**Computed formation energy and Fermi velocity for crystals of two elements**

Listed here are 7 crystals of two elements together with their formation energy and Fermi velocity, which were computed with TM using VASP 6.6.1. Unlike the other columns, the mean atomic mass is derived from the formula rather than calculated.

| crystal | formation energy (eV/atom) | mean atomic mass (u) | mean Fermi velocity (×10⁵ m/s) |
|---|---|---|---|
| Ge3C (P3m1) | 0.53 | 57 | 4.9 |
| AlSb (NiAs type) | 0.03 | 74 | 8.5 |
| FeCo (CsCl type) | -0.11 | 57 | 4.3 |
| TaPt3 (Cu3Au type) | -0.52 | 192 | 2.5 |
| ScAl2 (P6/mmm) | -0.46 | 33 | 5.5 |
| LiO (rock salt) | -1.02 | 11 | 2.5 |
| V2In (I4/mmm) | -0.02 | 72 | 3.4 |

There is a general tendency for the Fermi velocity to be higher in crystals whose formation energy is higher. The tendency does not hold for every pair. V2In has the higher formation energy (-0.02 eV/atom against -0.46 eV/atom for ScAl2), yet its Fermi velocity of 3.4 ×10⁵ m/s is lower than that of ScAl2, at 5.5 ×10⁵ m/s. Among the entries, Ge3C has the highest formation energy at 0.53 eV/atom, while LiO has the lowest, at -1.02 eV/atom.